Crystals of space group P6_3/mmc that contain nitrogen: calculated lattice parameter a and transverse speed of sound

This table gives the lattice parameter a and transverse speed of sound of 8 crystals of space group P6_3/mmc that contain nitrogen, as obtained from PBEsol calculations carried out in the unnamed plane-wave code.

| crystal | a (Å) | transverse speed of sound (km/s) |
|---|---|---|
| MoN | 2.83 | 5.0 |
| TaMoN2 | 2.88 | 4.6 |
| Ti3AlN2 | 2.97 | 5.3 |
| Nb2AlN | 2.98 | 4.2 |
| Ti3GaN2 | 2.98 | 4.8 |
| Ti3InN2 | 3.03 | 4.3 |
| Zr2RuN | 3.17 | 3.2 |
| SrCuN | 3.63 | 2.8 |

Looking down the table, one sees that the transverse speed of sound mostly runs opposite to the lattice parameter a: crystals with a larger lattice parameter a usually have a lower transverse speed of sound. A comparison of Ti3AlN2 with MoN runs against this tendency: Ti3AlN2 has a larger lattice parameter a (2.97 Å against 2.83 Å), and yet its transverse speed of sound, 5.3 km/s, is higher than the 5.0 km/s of MoN. Ti3AlN2 and Nb2AlN have nearly the same lattice parameter a (2.97 Å and 2.98 Å), but their transverse speed of sound differs clearly: 5.3 km/s for Ti3AlN2 and 4.2 km/s for Nb2AlN. The transverse speed of sound decreases at each step of the series Ti3AlN2 5.3 km/s, Ti3GaN2 4.8 km/s, Ti3InN2 4.3 km/s, in which one element moves down its group while the rest stays the same.